**Minimum optical phonon frequency and formation energy in a set of crystals of space group I-42m that contain selenium**

We calculated the minimum optical phonon frequency and formation energy of 12 crystals of space group I-42m that contain selenium with PBEsol, using VASP 6.6.1, and the results are collected in the table.

<table>
<tr><th>crystal</th><th>min. optical phonon at Γ (cm⁻¹)</th><th>formation energy (eV/atom)</th></tr>
<tr><td>Ag2HgSnSe4</td><td>20.6</td><td>-0.20</td></tr>
<tr><td>ZnCu2GeSe4</td><td>60.9</td><td>-0.34</td></tr>
<tr><td>TlCd2AgSe4</td><td>32.8</td><td>-0.35</td></tr>
<tr><td>CdCu2SiSe4</td><td>42.6</td><td>-0.37</td></tr>
<tr><td>Cu2ZnSnSe4</td><td>54.8</td><td>-0.37</td></tr>
<tr><td>NaInCd2Se4</td><td>42.0</td><td>-0.65</td></tr>
<tr><td>MgIn2Se4</td><td>62.5</td><td>-0.71</td></tr>
<tr><td>MgGa2Se4</td><td>77.0</td><td>-0.74</td></tr>
<tr><td>Rb2GaInSe4</td><td>59.4</td><td>-0.90</td></tr>
<tr><td>ZrHf2TiSe8</td><td>-38.0</td><td>-1.01</td></tr>
<tr><td>Zr2HfTiSe8</td><td>-27.1</td><td>-1.03</td></tr>
<tr><td>NaMg2AlSe4</td><td>62.6</td><td>-1.09</td></tr>
</table>

If we set the minimum optical phonon frequency against the formation energy, no clear pattern emerges for these crystals. Averaged over the 3 crystals that contain copper, the formation energy comes to -0.36 eV/atom. For the remaining crystals the mean is -0.74 eV/atom.

Where a frequency in the table carries a minus sign, it stands for an imaginary mode. Such a mode indicates that the structure, as given, is not stable.